Point defects in crystals that contain antimony: distance to the site's neighbours and substitution energy

The table lists the distance to the site's neighbours and substitution energy of 13 point defects in crystals that contain antimony. All values were calculated with PET-MAD-S 1.6 in UPET 0.3.1.

\begin{tabular}{lrrrr}
\hline
crystal & crystal structure & defect & mean distance to neighbours (Å) & substitution energy (eV) \\
\hline
LiSbSe2 & – & Cl-doped, sheet, cell of 32 atoms & 2.96 & -0.8 \\
Ga2InSb2As & P3m1 & Sn-doped, cell of 24 atoms & 2.76 & 0.6 \\
CaCuSb & P6\_3/mmc & Se-doped, cell of 24 atoms & 2.50 & -0.7 \\
Ga3SbAs2 & P3m1 & Ge-doped, cell of 36 atoms & 2.41 & 0.4 \\
CdAgSb & half-Heusler & Si-doped, cell of 24 atoms & 2.68 & 1.0 \\
Al3Ga3Sb2P4 & Pmm2 & As-doped, cell of 24 atoms & 2.47 & -0.6 \\
Sb & R-3m & In-doped, cell of 32 atoms & 2.96 & 0.0 \\
In6SbAs5 & Pm & Si-doped, cell of 24 atoms & 2.57 & 1.5 \\
Ga4SbAs2N & Pmm2 & Pb-doped, cell of 32 atoms & 2.67 & 0.0 \\
SrAg4BiSb & R3m & Mg-doped, cell of 28 atoms & 3.19 & -0.8 \\
La4Sb3 & I-43d & Bi-doped, cell of 28 atoms & 3.39 & 0.4 \\
AlGaSbAs & R3m & Te-doped, cell of 28 atoms & 2.71 & -0.2 \\
Al2InBSb4 & R3m & Si-doped, cell of 32 atoms & 2.70 & -1.4 \\
\hline
\end{tabular}

The substitution energy and the distance to the site's neighbours appear unrelated in this table. Crystals that contain gallium number 5. On average their distance to the site's neighbours is 2.60 Å, against 2.87 Å for the others.